Here are 8 crystals with the cubic perovskite structure, each with its refractive index, minimum direct gap and lattice parameter a as calculated using LDA in VASP.

| crystal | long-wavelength refractive index | minimum direct gap (eV) | a (Å) |
|---|---|---|---|
| CsCdF3 | 1.7 | 4.56 | 4.393 |
| CsCaH3 | 2.0 | 2.65 | 4.472 |
| SrZrO3 | 2.2 | 3.52 | 4.103 |
| BaZrO3 | 2.2 | 3.30 | 4.161 |
| BaLiH3 | 2.3 | 2.41 | 3.896 |
| SiPbO3 | 2.4 | 3.05 | 3.680 |
| SrTiO3 | 2.5 | 2.14 | 3.862 |
| TiGeO3 | 3.1 | 2.10 | 3.811 |

As a loose trend, the refractive index is lower in those crystals whose minimum direct gap is larger. The comparison of SrZrO3 with CsCaH3 goes against the trend. With 3.52 eV to 2.65 eV, SrZrO3 has the larger minimum direct gap, but with 2.2 to 2.0, its refractive index is the higher of the two. The minimum direct gap of SrTiO3 (2.14 eV) is close to that of TiGeO3 (2.10 eV), but the refractive index is not: 2.5 for SrTiO3, 3.1 for TiGeO3. The minimum direct gap spans the range from 2.10 eV for TiGeO3 to 4.56 eV for CsCdF3.